For 9 films that contain arsenic, the surface energy, ionisation energy and band gap were calculated with PBEsol, using GPAW. The results are given in the following table.

```
crystal	crystal structure	film	surface energy (J/m²)	ionisation energy (eV)	band gap (eV)
Ga3AsP2(11-20)	P3m1	5.8 Å	0.875	5.253	0.3
AlIn5As6(010)	Cm	6.4 Å	0.606	5.040	0.5
InAs(10-10)	wurtzite	7.5 Å	0.464	4.933	0.8
AlIn2As3(100)	I-4m2	8.4 Å	0.623	5.023	1.0
Si2As2O(010)	Cmc2_1	6.3 Å	0.168	5.108	1.0
In2AsP(110)	I-42d	8.4 Å	0.611	5.075	1.1
Al6SbAs5(10-10)	P31m	12.2 Å	0.709	5.272	1.3
Al4Sb3As(010)	Cm	4.3 Å	0.550	5.276	1.5
AlAs(11-20)	wurtzite	10.0 Å	0.738	5.474	1.5
```

The ionisation energy and the band gap tended to rise together: where the ionisation energy was higher, the band gap was usually larger as well. An exception to this tendency was Ga3AsP2(11-20): its ionisation energy was higher than that of AlIn2As3(100) (5.253 eV against 5.023 eV), yet its band gap was smaller (0.3 eV against 1.0 eV). Separating the 4 crystals that contain indium from the others gave a mean ionisation energy of 5.018 eV for the former and 5.277 eV for the latter.